Below are 18 films that contain sulfur. Their mean nearest-neighbour distance, band gap and ionisation energy were calculated with HSE06. The program was the unnamed code.

```
crystal             crystal structure    film  mean nearest-neighbour distance (Å)  band gap (eV)  ionisation energy (eV)
Ag2SO3(001)                    P2_1/c  14.1 Å                               1.7737           3.71                     6.7
In2S3(10-10)                     R-3c   5.7 Å                               2.4196           2.97                     7.2
MgHgS2(010)                        Cm   6.2 Å                               2.4205           2.77                     6.5
Zn2Cd2SeS3(11-20)                 R3m  10.0 Å                               2.3977           2.68                     6.5
Cu2SiS3(110)                   Cmc2_1  10.9 Å                               2.1521           2.54                     6.0
Cd2SeS(110)                     I-42d   6.3 Å                               2.5152           2.50                     6.3
Zn2Cd3Te3S2(11-20)                R3m   6.4 Å                               2.5351           2.47                     6.0
BeAg2SnS4(100)                    I-4  14.1 Å                               2.2274           2.45                     6.0
BaTiS4(001)                      C2/c   8.3 Å                               2.3075           2.35                     5.7
ZnCd2Hg2S5(010)                    Cm   6.1 Å                               2.4163           2.35                     6.3
CaCu2S2(11-20)                  P-3m1  15.4 Å                               2.4368           2.28                     4.6
Ga2In2Te5S(010)                    Cm   8.3 Å                               2.5549           2.13                     5.9
AlCu2BS4(100)                     I-4   7.6 Å                               2.0262           2.09                     6.2
AlAgHg2S4(100)                  I-42m  14.4 Å                               2.3384           2.01                     7.0
Pb7Se2S5(100)                    C2/m   8.2 Å                               2.7335           1.72                     5.1
Sr2ZnCu2S2O2(100)              I4/mmm   4.0 Å                               2.2090           1.10                     2.7
Mg6Se5S(010)                     C2/m   5.7 Å                               2.6202           1.03                     5.1
AgSbS(100)                       Pnma  18.5 Å                               2.4555           0.91                     5.1
```

As a rule, a larger band gap goes with a higher ionisation energy in this table. The tendency does not hold for Cu2SiS3(110) and AlAgHg2S4(100). The band gap of Cu2SiS3(110) is 2.54 eV, that of AlAgHg2S4(100) is 2.01 eV. The ionisation energy of Cu2SiS3(110) is 6.0 eV, that of AlAgHg2S4(100) is 7.0 eV, so it is lower for Cu2SiS3(110). The ionisation energy ranges from 2.7 eV for Sr2ZnCu2S2O2(100) to 7.2 eV for In2S3(10-10). The mean ionisation energy is 4.9 eV for the 4 crystals that contain copper. It is 6.1 eV for the others.